A computational survey of density of states near the Fermi level and surface energy in films with (001) faces

We report the density of states near the Fermi level and surface energy of 14 films with (001) faces. All values were obtained from PBE calculations performed with Quantum ESPRESSO 7.5.

```
crystal       crystal structure    film  DOS within 0.2 eV of the Fermi level (states/eV per atom)  surface energy (J/m²)
Ta2NbC3(001)             I4/mmm   6.7 Å                                                      0.385                    1.5
ZrSi2(001)                 Cmcm   9.2 Å                                                      0.383                    1.5
PtW(001)                   Pmma  10.0 Å                                                      0.824                    2.2
NiGe(001)                  Pnma   5.8 Å                                                      0.518                    1.3
ScSb(001)             rock salt  11.8 Å                                                      0.158                    0.5
MnS2(001)                  Pa-3  11.0 Å                                                      0.529                    0.7
Ti6CN5(001)                Cmmm  19.2 Å                                                      0.384                    1.1
LaB12(001)                Fm-3m   3.8 Å                                                      0.202                    3.1
NbC(001)              rock salt  13.4 Å                                                      0.343                    1.4
LiO2(001)                  Pnnm   3.9 Å                                                      0.590                    0.3
TiAl4(001)                 Immm  21.1 Å                                                      0.774                    1.3
PdSe2(001)                 Pa-3   9.3 Å                                                      0.459                    0.2
PdBiSb(001)                 P-1   6.3 Å                                                      0.506                    0.3
Pd2SiGe(001)             P2_1/m  12.6 Å                                                      0.425                    1.1
```

Among the crystals considered, LaB12(001) has the highest surface energy (3.1 J/m²), while PdSe2(001) has the lowest (0.2 J/m²). The present results reveal no clear association between surface energy and density of states near the Fermi level.